Data set: bulk modulus, elastic constant C33 and band gap of crystals of space group R-3c

What follows is a table of bulk modulus, elastic constant C33 and band gap for 12 crystals of space group R-3c, computed with VASP at the PBEsol level.

\begin{tabular}{lrrr}
\hline
crystal & bulk modulus (GPa) & C33 (GPa) & band gap (eV) \\
\hline
GaBO3 & 202 & 272.0 & 4.2 \\
LaAlO3 & 196 & 407.6 & 3.9 \\
LuBS3 & 73 & 76.9 & 2.1 \\
CaCS3 & 39 & 36.0 & 1.3 \\
TeO3 & 99 & 259.4 & 1.3 \\
ZnGeO3 & 122 & 134.2 & 1.3 \\
CaSe3C & 33 & 29.5 & 1.0 \\
ScBSe3 & 64 & 69.4 & 0.8 \\
ZrHgS3 & 88 & 95.3 & 0.6 \\
Al5Co & 112 & 153.8 & 0.0 \\
NaS3N & 21 & 13.2 & 0.0 \\
Ga2Se3 & 74 & 118.7 & 0.0 \\
\hline
\end{tabular}

The bulk modulus ranges from 21 GPa for NaS3N up to 202 GPa for GaBO3. In general, the elastic constant C33 follows the bulk modulus: where the bulk modulus is higher, the elastic constant C33 is usually higher too. An example that runs the other way is ZnGeO3, whose bulk modulus of 122 GPa is higher than the 99 GPa of TeO3, while its elastic constant C33, 134.2 GPa, is lower than the 259.4 GPa found for TeO3. Averaged over the 4 crystals that contain oxygen, the bulk modulus is 155 GPa. For the remaining crystals the mean is 63 GPa.